The table lists the mean nearest-neighbour distance, bulk modulus and shear modulus of 7 crystals that contain phosphorus, all calculated with PBEsol+D3 in GPAW.

```
crystal    structure  mean nearest-neighbour distance (Å)  bulk modulus (GPa)  shear modulus (GPa)
GaIn3P4        P-43m                               2.4381                  75                 35.1
GaInP2         P-4m2                               2.4157                  79                 39.2
Ga2AsP         P-4m2                               2.3922                  82                 45.8
Ga3InP4        P-43m                               2.3904                  84                 44.0
Ga3AsP2         P3m1                               2.3751                  84                 47.2
Al3AsP2         P3m1                               2.3732                  84                 43.0
GaP      zinc blende                               2.3628                  90                 50.2
```

The mean nearest-neighbour distance and the bulk modulus tend to move in opposite directions: crystals with a larger mean nearest-neighbour distance mostly show a lower bulk modulus. The largest mean nearest-neighbour distance in the table belongs to GaIn3P4 (2.4381 Å), the smallest to GaP (2.3628 Å).